Listed below are the density and minimum direct gap of 10 crystals that contain tin. All values were calculated with r2SCAN in the unnamed code.

| crystal | structure | density (g/cm³) | minimum direct gap (eV) |
|---|---|---|---|
| SnSiO4 | F-43m | 2.627 | 3.8 |
| ZrSnPb2O6 | Pmm2 | 8.419 | 3.3 |
| Hf3SnO8 | Cmmm | 10.011 | 2.7 |
| Si4SnC5 | P3m1 | 4.233 | 2.7 |
| MgSn2O3 | P3m1 | 4.613 | 1.8 |
| ZnSnP2 | I-42d | 4.519 | 1.3 |
| SiSn | P6_3mc | 4.480 | 0.6 |
| SnPb4TeSe4 | R3m | 7.693 | 0.5 |
| ZnSnN2 | I-42d | 6.534 | 0.4 |
| ZnSnSb2 | I-42d | 5.627 | 0.2 |

Of all entries, Hf3SnO8 has the highest density and SnSiO4 the lowest density, with 10.011 g/cm³ and 2.627 g/cm³. No clear relation between minimum direct gap and density appears in these data. The 3 crystals that contain silicon have a mean density of 3.780 g/cm³, the others one of 6.774 g/cm³.